We use MACE to calculate, with MACE-MPA-0, the lattice parameter a and bulk modulus of 14 crystals with the zinc-blende structure. The table collects the results.

```
crystal,a (Å),bulk modulus (GPa)
GePb,6.3594,30
InBi,6.7941,33
MgTe,6.4887,36
CuBr,5.7466,39
HgSe,6.2900,40
LaAs,6.8100,44
CdS,5.9479,51
AlP,5.4893,96
InN,5.0618,112
HfC,5.0392,145
MoC,4.6661,154
TaC,4.7982,157
ZrC,5.0738,174
GeC,4.6241,181
```

The lattice parameter a and the bulk modulus mostly move in opposite directions in this table. LaAs and GePb break the tendency. The lattice parameter a is larger for LaAs (6.8100 Å, against 6.3594 Å), while the bulk modulus is higher for LaAs (44 GPa, against 30 GPa). If we take the 5 crystals that contain carbon, their bulk modulus averages 162 GPa. The rest average 53 GPa.